Here 16 point defects in crystals that contain oxygen are listed with gap between filled and empty levels and maximum atomic spin moment. These values were calculated in the unnamed code with r2SCAN. Relaxation of the structures was done separately, with PBEsol.

```
crystal       crystal structure                                                                      defect  gap between filled and empty levels (eV)  max. spin moment of an atom (μB)
Ca2Ti2MnO8                 C2/m                                  O vacancy (next to 2 Ti), cell of 25 atoms                                      0.21                              3.70
Hf2TiVO8                     Pm                                   O vacancy (site 6 of 8), cell of 23 atoms                                      0.39                              0.74
K2TaSbO6                  Fm-3m                                   close pair of N dopants, cell of 40 atoms                                      0.00                              0.71
Sc2Zn2GaInO8                 Cm                                  Sc vacancy (site 1 of 2), cell of 27 atoms                                      0.00                              0.64
AlGaO3                       Cm                                                  Ti-doped, cell of 30 atoms                                      0.50                              0.62
NbVO5                        Cc                                                                     3.33% N                                      1.32                              0.56
Y2TaNbO8                     P1                                                   N-doped, cell of 24 atoms                                      1.06                              0.56
LuGaO3                     C2/m                                                Lu vacancy, cell of 29 atoms                                      0.09                              0.56
ZrHfTi2O8                    Pm                                                  La-doped, cell of 48 atoms                                      0.52                              0.54
AlGa3O6                      Cm                                                                     4.17% N                                      1.06                              0.52
SrTiO3                   P4/mmm       Ti vacancy, +1.5% biaxial strain in the (001) plane, cell of 29 atoms                                      0.00                              0.44
Ti2AlCuO6                    R3                                                Cu vacancy, cell of 39 atoms                                      0.02                              0.29
AlPO4                       I-4  Cu interstitial, −1.5% biaxial strain in the (001) plane, cell of 49 atoms                                      0.64                              0.21
Ba2TiSnO6                  Amm2                                                Ba vacancy, cell of 29 atoms                                      0.00                              0.17
GeO2                   P4_12_12                                                   F-doped, cell of 24 atoms                                      1.10                              0.14
Li5TaO5                    C2/m                                  Li vacancy (site 1 of 3), cell of 32 atoms                                      0.00                              0.13
```

Across this table, knowing the gap between filled and empty levels of a crystal says little about its maximum atomic spin moment.